## Computed density of states near the Fermi level and volume per atom across crystals that contain yttrium

For 8 crystals that contain yttrium, density of states near the Fermi level and volume per atom were calculated with VASP 6.6.1 at the LAK level, and the results are collected below. Unlike the other columns, the mean atomic mass comes from the formula and not from the calculations.

| crystal | structure | DOS within 0.2 eV of the Fermi level (states/eV per atom) | volume per atom (Å³) | mean atomic mass (u) |
|---|---|---|---|---|
| Y6Al2O | Fm-3m | 0.953 | 25.13 | 67 |
| YHg | CsCl type | 0.720 | 26.78 | 145 |
| YSi2 | P6/mmm | 0.542 | 19.17 | 48 |
| CaY2CrO6 | R-3 | 0.521 | 12.98 | 37 |
| YPd2Si2 | I4/mmm | 0.465 | 17.49 | 72 |
| YRu2Si2 | I4/mmm | 0.461 | 16.87 | 69 |
| KYNb2O6 | I-42m | 0.411 | 12.88 | 41 |
| YNiC2 | Amm2 | 0.277 | 12.49 | 43 |

At 0.953 states/eV per atom, the density of states near the Fermi level of Y6Al2O is the highest in the set, while YNiC2 comes lowest with 0.277 states/eV per atom. Looking across the table, density of states near the Fermi level and volume per atom tend to rise together, although the trend is not strict. The trend does not hold for Y6Al2O and YHg. Although Y6Al2O has the higher density of states near the Fermi level (0.953 states/eV per atom against 0.720 states/eV per atom), its volume per atom is smaller: 25.13 Å³ against 26.78 Å³.